# Computed work function and density of states near the Fermi level for films with (110) faces

The table below lists the work function and density of states near the Fermi level of 14 films with (110) faces, all calculated with r2SCAN in GPAW 26.7.0. A prior relaxation with PBE fixes the crystal structures used here.

```
crystal         crystal structure                     film  work function (eV)  DOS within 0.2 eV of the Fermi level (states/eV per atom)
Sn(110)                  I4_1/amd                   10.5 Å               4.337                                                       0.51
AlCu(110)                  P4/mmm                   10.3 Å               4.574                                                       0.35
Nb(110)                       bcc                   18.7 Å               4.588                                                       1.35
Al3Cu5Bi2(110)                  –  10 Å, Bi at the surface               3.555                                                       0.42
LiGa2Ru(110)              Heusler                   10.7 Å               4.268                                                       0.44
WSiGe(110)                   I4mm                   11.6 Å               4.335                                                       0.54
YGe(110)                     Cmcm                   12.0 Å               2.375                                                       0.59
CdAg2(110)                   Immm                    9.8 Å               4.422                                                       0.33
Li(110)                         –   7 Å, Li at the surface               3.358                                                       0.48
ZnNi(110)                  P4/mmm                    9.6 Å               4.526                                                       0.42
AlNi(110)               CsCl type                   22.5 Å               4.863                                                       0.44
TiSi(110)               rock salt                    9.0 Å               4.593                                                       0.60
ZnAu(110)               CsCl type                   13.5 Å               4.909                                                       0.29
W(110)                        bcc                   11.3 Å               4.818                                                       0.64
```

We find no obvious pattern linking the work function to the density of states near the Fermi level across the table.